## Maximum gap near the Fermi level, distance to the site's neighbours and change in volume per atom of point defects in crystals that contain selenium from calculation

We calculated the maximum gap near the Fermi level, distance to the site's neighbours and change in volume per atom of 9 point defects in crystals that contain selenium using r2SCAN+rVV10 as implemented in the unnamed code, and the results are collected in the following table.

```
crystal    crystal structure                      defect  max. gap near the Fermi level (eV)  mean distance to neighbours (Å)  change in volume (%)
Ge4TeSeS2                 Pm                     12.5% N                               0.503                            1.922                 -2.18
GeSe                    Pnma                    6.25% Pt                               0.799                            2.435                 -1.18
CdSe                wurtzite  Zn-doped, cell of 36 atoms                               1.112                            2.469                 -1.30
Se                    P3_121                    11.1% Ge                               0.261                            2.510                 -8.39
HfCu2Se3                C2/m   P-doped, cell of 24 atoms                               0.359                            2.523                 -1.58
W4Te3Se5                  Pm  Ta-doped, cell of 24 atoms                               0.872                            2.625                  0.37
HfSe2              CdI2 type                    11.1% In                               0.800                            2.749                 -0.18
WMo3Te7Se               P3m1                    4.76% Sb                               0.653                            2.766                 -0.53
PbSe               rock salt  Mg-doped, cell of 32 atoms                               0.551                            2.877                 -1.66
```

In general, a larger change in volume per atom goes along with a larger maximum gap near the Fermi level in this set. For HfSe2 with 11.1% In and Zn-doped CdSe the tendency does not hold. With -0.18 %, the change in volume per atom of HfSe2 with 11.1% In is larger than the -1.30 % of Zn-doped CdSe, yet its maximum gap near the Fermi level, 0.800 eV, is smaller than 1.112 eV. The maximum gap near the Fermi level ranges from 0.261 eV for Se with 11.1% Ge to 1.112 eV for Zn-doped CdSe.